**Computed band gap and ionisation energy for films with (110) faces**

Calculated with PBEsol in GPAW 26.7.0, the band gap and ionisation energy of 7 films with (110) faces are summarized in the following table. Prior to these calculations, all structures were relaxed with PBE.

```
crystal,crystal structure,film,band gap (eV),ionisation energy (eV)
SiC(110),zinc blende,"13.9 Å, H-capped",1.6,5.045
GeSn(110),zinc blende,"6.6 Å, H-capped",0.8,4.650
HfC(110),zinc blende,3.6 Å,0.6,3.821
LiCdAs(110),half-Heusler,4.5 Å,1.0,4.351
GeO2(110),rutile,12.7 Å,1.1,7.847
AgInTe2(110),I-42d,7.0 Å,1.1,5.284
KCl(110),CsCl type,16.3 Å,4.2,5.585
```

At 7.847 eV, the ionisation energy of GeO2(110) is the highest in the table. That of HfC(110), 3.821 eV, is the lowest. Crystals with a higher ionisation energy tend to have a larger band gap as well. For GeO2(110) and SiC(110), the trend does not hold: the ionisation energy is 7.847 eV for GeO2(110) and 5.045 eV for SiC(110), whereas the band gap is 1.1 eV and 1.6 eV, respectively, so the band gap of GeO2(110) is smaller.